Calculated distance to the site's neighbours, density of states near the Fermi level and change in volume per atom of point defects in crystals that contain aluminium

Calculated values of distance to the site's neighbours, density of states near the Fermi level and change in volume per atom are tabulated for 12 point defects in crystals that contain aluminium. The method is HSE06 and the unnamed program.

| crystal | crystal structure | defect | mean distance to neighbours (Å) | DOS within 0.4 eV of the Fermi level (states/eV per atom) | change in volume (%) |
|---|---|---|---|---|---|
| Al3Rh2Ru | P4/mmm | In-doped, cell of 24 atoms | 2.6463 | 0.19 | 2.25 |
| AlRu | CsCl type | Ta-doped, cell of 32 atoms | 2.7624 | 0.39 | 1.79 |
| TiAl5Ru6 | Cmmm | In-doped, cell of 36 atoms | 2.6564 | 0.54 | 1.37 |
| Ba3Al3Ga2 | P6_3/mmc | In-doped, cell of 32 atoms | 2.8590 | 0.34 | 1.22 |
| Nb2AlMo2C3 | P6_3/mmc | 16.7% Cd | 3.0305 | 0.31 | 0.64 |
| NbAl3 | I4/mmm | 2.08% In | 2.8734 | 0.12 | 0.64 |
| AlPt3 | P4/mbm | 25% Zn | 2.6915 | 0.46 | 0.16 |
| Al3Ir | P6_3/mmc | 4.17% Ga | 2.7567 | 0.17 | 0.11 |
| Al5Mo | R-3c | Ga-doped, cell of 48 atoms | 2.7940 | 0.21 | 0.05 |
| TiAlCu2 | Heusler | Ge-doped, cell of 32 atoms | 2.6223 | 0.34 | −0.07 |
| MnAl12 | Im-3 | Fe-doped, cell of 52 atoms | 2.6501 | 0.23 | −0.10 |
| TiAl3 | I4/mmm | 25% V | 2.7605 | 0.28 | −1.89 |

The extremes of density of states near the Fermi level are In-doped TiAl5Ru6 with 0.54 states/eV per atom and NbAl3 with 2.08% In with 0.12 states/eV per atom. The change in volume per atom and the density of states near the Fermi level appear unrelated for these crystals.